In the table, calculated values of the Young's modulus and minimum optical phonon frequency are given for 12 crystals that contain nitrogen. The calculations were performed with UPET at the PET-OMat-S level.

```json
[
  {"crystal": "ZrHfTi2N4", "structure": "Cmmm", "Young's modulus (GPa)": 351.1, "min. optical phonon at Γ (cm⁻¹)": 45.96},
  {"crystal": "Mn3Fe3Sn2N2", "structure": "P-4m2", "Young's modulus (GPa)": 121.1, "min. optical phonon at Γ (cm⁻¹)": 78.92},
  {"crystal": "HfTaNb2N4", "structure": "C2/m", "Young's modulus (GPa)": 294.6, "min. optical phonon at Γ (cm⁻¹)": 21.43},
  {"crystal": "Sc5AlN6", "structure": "P31m", "Young's modulus (GPa)": 188.5, "min. optical phonon at Γ (cm⁻¹)": 208.36},
  {"crystal": "Al6PN5", "structure": "P3m1", "Young's modulus (GPa)": 226.6, "min. optical phonon at Γ (cm⁻¹)": 90.68},
  {"crystal": "Fe2NCl", "structure": "P3m1", "Young's modulus (GPa)": 87.8, "min. optical phonon at Γ (cm⁻¹)": 117.53},
  {"crystal": "TaMoN", "structure": "R3m", "Young's modulus (GPa)": 197.4, "min. optical phonon at Γ (cm⁻¹)": 107.43},
  {"crystal": "Si2Ge3SnN8", "structure": "Imm2", "Young's modulus (GPa)": 385.9, "min. optical phonon at Γ (cm⁻¹)": 174.22},
  {"crystal": "HfTi2CrN4", "structure": "Cmmm", "Young's modulus (GPa)": 359.9, "min. optical phonon at Γ (cm⁻¹)": 98.75},
  {"crystal": "In2TeN", "structure": "R-3m", "Young's modulus (GPa)": 54.2, "min. optical phonon at Γ (cm⁻¹)": 54.68},
  {"crystal": "HfTi7N8", "structure": "P2/m", "Young's modulus (GPa)": 383.6, "min. optical phonon at Γ (cm⁻¹)": 118.95},
  {"crystal": "TaW2N3", "structure": "I4/mmm", "Young's modulus (GPa)": 223.8, "min. optical phonon at Γ (cm⁻¹)": -69.65}
]
```

No systematic dependence of the Young's modulus on the minimum optical phonon frequency can be discerned from these data. The Young's modulus ranges from 54.2 GPa for In2TeN to 385.9 GPa for Si2Ge3SnN8. The 3 crystals that contain titanium have a mean Young's modulus of 364.9 GPa, while the mean for the others is 197.8 GPa.

Any negative frequency in the table is to be read as an imaginary frequency. It is taken to show that the structure, in this form, is not stable. No conclusion on whether each of these crystals can be made is drawn from calculations of this kind. Some exist only on paper.